## Computed band gaps for crystals that contain oxygen

The table lists the calculated band gaps of 13 crystals that contain oxygen, obtained with r2SCAN in GPAW. Prior to these calculations, the structures were relaxed with PBE. Unlike the other columns, the mean atomic mass follows directly from the formula.

| crystal | mean atomic mass (u) | band gap (eV) |
|---|---|---|
| TiSO (half-Heusler) | 32.0 | 0.36 |
| ZnO (rock salt) | 40.7 | 1.33 |
| SnO2 (rutile) | 50.2 | 1.34 |
| Ba3ZrTi2O9 (Cmmm) | 49.5 | 2.41 |
| ZrTiO4 (I-4m2) | 33.8 | 2.59 |
| NaIO4 (I4_1/a) | 35.6 | 2.72 |
| Zr2GeSnO8 (I-42m) | 41.8 | 2.86 |
| ZrCdO3 (R32) | 50.3 | 2.88 |
| Ta2O5 (Pbam) | 63.1 | 3.37 |
| HfPbO3 (R3m) | 86.7 | 3.44 |
| La2O3 (P-3m1) | 65.2 | 4.24 |
| Na4B2O5 (C2/c) | 17.6 | 4.27 |
| ZnSO4 (F-43m) | 26.9 | 5.01 |

Across the table, the mean atomic mass gives no clear indication of the band gap. The mean band gap is 1.79 eV for the 3 crystals that contain titanium and 3.15 eV for the others.